# Results for crystals of space group P3m1 that contain sulfur: lattice parameter a, density and elastic constant C44

What follows is a table of 9 crystals of space group P3m1 that contain sulfur together with their lattice parameter a, density and elastic constant C44, each value calculated with PET-OMAD-S+D3(BJ) in UPET 0.3.1.

| crystal | a (Å) | density (g/cm³) | C44 (GPa) |
|---|---|---|---|
| Mg6TeSe3S2 | 4.1426 | 3.2 | 10.93 |
| Al4TeSeS2 | 3.6798 | 3.4 | 11.46 |
| Al2Ga5InS8 | 3.5628 | 3.9 | 13.53 |
| Al3GaTe2SeS | 3.8165 | 4.3 | 8.98 |
| MgBeHgS3 | 3.7906 | 4.6 | 17.74 |
| CdZnS2 | 3.8922 | 4.7 | 18.68 |
| ZnCd2HgS4 | 3.9936 | 5.6 | 14.98 |
| ZnHgS2 | 3.8949 | 6.4 | 18.78 |
| Mo4TeSe3S4 | 3.1951 | 6.8 | 26.27 |

In general, a higher density goes along with a higher elastic constant C44 in these crystals, with some exceptions. The tendency does not hold for Al3GaTe2SeS and Al4TeSeS2. Here the crystal with the higher density is Al3GaTe2SeS (4.3 g/cm³ against 3.4 g/cm³), but the elastic constant C44 of Al3GaTe2SeS (8.98 GPa) is lower than that of Al4TeSeS2 (11.46 GPa). Among all entries, Mo4TeSe3S4 shows the highest elastic constant C44 and Al3GaTe2SeS the lowest elastic constant C44, with values of 26.27 GPa and 8.98 GPa respectively.